### Calculated mean nearest-neighbour distance and surface energy for films with (110) faces

Below are the mean nearest-neighbour distance and surface energy of 16 films with (110) faces. None of these numbers are measured. They come from PBE calculations done in GPAW 26.7.0.

```
crystal         crystal structure    film  mean nearest-neighbour distance (Å)  surface energy (J/m²)
SnSiO4(110)                C222_1  10.5 Å                                 1.71                    0.5
TiO2(110)                I4_1/amd   4.0 Å                                 1.84                    1.4
Si3GeC2(110)               C222_1  13.7 Å                                 2.01                    1.2
SiS2(110)                   I-42d   7.6 Å                                 2.08                    0.6
CrS2(110)                   I-42d   7.2 Å                                 2.21                    0.0
GaCuS2(110)                 I-42d   7.6 Å                                 2.27                    0.4
FeNi(110)                  P4/nmm   3.5 Å                                 2.42                    2.3
PdSi(110)                  P4/nmm   9.6 Å                                 2.46                    0.7
Fe2CoAg(110)                 Pmmm   8.6 Å                                 2.47                    1.6
Ni4Mo(110)                   I4/m  12.2 Å                                 2.49                    2.5
CoCu2Ag(110)               P4/mmm   5.7 Å                                 2.53                    1.3
WMoSi2Ge2(110)               P4mm   7.0 Å                                 2.56                    1.9
AlCuTe2(110)                I-42d   8.6 Å                                 2.57                    0.3
CdSe(110)             zinc blende   4.4 Å                                 2.59                    0.2
CsRbClF(110)                 P4mm   6.3 Å                                 2.82                    0.1
In(110)                       fcc   6.8 Å                                 3.27                    0.4
```

Comparing the mean nearest-neighbour distance with the surface energy across the table, no obvious trend shows up. With mean nearest-neighbour distances of 2.56 Å and 2.59 Å, WMoSi2Ge2(110) and CdSe(110) are very close in mean nearest-neighbour distance. Their surface energies, 1.9 J/m² and 0.2 J/m², are not.